**Results for crystals that contain barium: elastic constant C44, shear modulus, transverse speed of sound and Poisson's ratio**

For 15 crystals that contain barium, elastic constant C44, shear modulus, transverse speed of sound and Poisson's ratio were calculated with PET-OMAD-S in UPET 0.3.1 and are given in the table.

```
crystal          structure  C44 (GPa)  shear modulus (GPa)  transverse speed of sound (km/s)  Poisson's ratio
BaWO3     cubic perovskite      64.05                   80                             2.925            0.325
BaAgTeF             P4/nmm      15.47                   16                             1.520            0.343
BaSrBi6             P4/mmm      24.52                   19                             1.400            0.318
BaAlSi               P-6m2      35.10                   36                             2.993            0.196
BaSe3              P-42_1m      26.87                   22                             1.953            0.239
Ba2SnS3              P-3m1      37.65                   24                             2.276            0.292
BaTiO3    cubic perovskite     122.62                  110                             4.227            0.234
Ba2HfSe4            I4/mmm      16.58                   24                             2.012            0.294
BaZn             CsCl type      17.97                   15                             1.712            0.228
BaNaP                P-62m      25.14                   19                             2.205            0.274
BaCu2Se2            I4/mmm      20.57                   24                             1.870            0.324
BaSnO3    cubic perovskite      92.69                   95                             3.627            0.233
Ba3PbO               Pm-3m      25.50                   24                             1.907            0.240
BaSiGe                 R3m      33.78                   30                             2.490            0.233
BaGaGeH               P3m1      36.32                   31                             2.324            0.226
```

- The elastic constant C44 ranged from 15.47 GPa for BaAgTeF to 122.62 GPa for BaTiO3.
- On the whole, a higher elastic constant C44 went with a higher transverse speed of sound in this table.
- BaSrBi6 and Ba2HfSe4 did not fit the tendency. BaSrBi6 had the higher elastic constant C44, 24.52 GPa against 16.58 GPa, and still the lower transverse speed of sound, 1.400 km/s against 2.012 km/s.
- A further case was recorded for BaSe3 and BaNaP. Of the two, BaSe3 had the higher elastic constant C44, at 26.87 GPa against 25.14 GPa. Its transverse speed of sound, however, was lower: 1.953 km/s for BaSe3 against 2.205 km/s for BaNaP.
- The 4 crystals that contain oxygen had a mean elastic constant C44 of 76.22 GPa, the others one of 26.36 GPa.